# Computed effective electron mass and band gap of crystals that contain oxygen

We run VASP with mBJ on 9 crystals that contain oxygen and report their calculated effective electron mass and band gap in the table. A relaxation with r2SCAN precedes these calculations and fixes the structures. The formula alone fixes the mean atomic mass, so the calculations do not affect it.

| crystal | structure | electron mass (mₑ) | band gap (eV) | mean atomic mass (u) |
|---|---|---|---|---|
| AgAu3Bi4O8 | Imm2 | 0.457 | 1.834 | 103.92 |
| BaGeH2O4 | I-42d | 0.559 | 6.722 | 34.50 |
| SiO2 | C2/c | 0.568 | 8.514 | 20.03 |
| Mg2TiSiO6 | Cm | 2.030 | 4.411 | 22.06 |
| Mg2SiGeO6 | R3 | 0.487 | 6.803 | 24.53 |
| Li2SnO3 | Cmc2_1 | 0.654 | 3.950 | 30.10 |
| NaAlSi2O6 | C2/c | 0.489 | 7.762 | 20.21 |
| Ga2Ge2O7 | C2/c | 0.403 | 5.077 | 36.06 |
| Zr2HfSiO8 | Pmmm | 0.726 | 2.870 | 43.08 |

The band gap reaches its maximum for SiO2 (8.514 eV) and its minimum for AgAu3Bi4O8 (1.834 eV). A larger band gap tends to go with a lower mean atomic mass in this set. One exception involves BaGeH2O4 and Mg2TiSiO6. The band gap of BaGeH2O4 is larger (6.722 eV against 4.411 eV), but its mean atomic mass is higher (34.50 u against 22.06 u).